## Distance to the site's neighbours, change in volume per atom and substitution energy of point defects in crystals that contain caesium

This page collects calculated values of distance to the site's neighbours, change in volume per atom and substitution energy for 7 point defects in crystals that contain caesium. All calculations were carried out in UPET with PET-OMat-S+D3(BJ).

| crystal | crystal structure | defect | mean distance to neighbours (Å) | change in volume (%) | substitution energy (eV) |
|---|---|---|---|---|---|
| CsKF2 | P4/mmm | Tl-doped, cell of 32 atoms | 2.779 | −1.8 | 1.83 |
| Cs2SiF6 | Fm-3m | Sb-doped, cell of 36 atoms | 2.059 | 3.0 | 5.45 |
| CsICl2 | R-3m | S-doped, cell of 32 atoms | 2.305 | −1.2 | 1.89 |
| CsMo3S3 | P6_3/m | Ru-doped, cell of 28 atoms | 2.598 | −0.3 | 0.83 |
| CsRb3H4 | Pm-3m | Na-doped, cell of 32 atoms | 2.683 | −5.1 | 0.21 |
| Cs2AgSbCl6 | Fm-3m | Br-doped, cell of 30 atoms | 2.784 | 0.9 | 0.40 |
| CsAuTe | Pmma | As-doped, −2.4% biaxial strain in the (001) plane, cell of 24 atoms | 2.454 | −0.8 | 1.33 |

Taken as a whole, the entries with a larger distance to the site's neighbours show a lower substitution energy in most cases. Tl-doped CsKF2 and Ru-doped CsMo3S3 run counter to this tendency. Tl-doped CsKF2 has the larger distance to the site's neighbours of the two, 2.779 Å against 2.598 Å, but a higher substitution energy, 1.83 eV against 0.83 eV. Among the crystals listed, Sb-doped Cs2SiF6 has the highest substitution energy, at 5.45 eV, while Na-doped CsRb3H4 has the lowest, at 0.21 eV.

Each defect is neutral, and its energy is stated for atoms exchanged with the pure elements.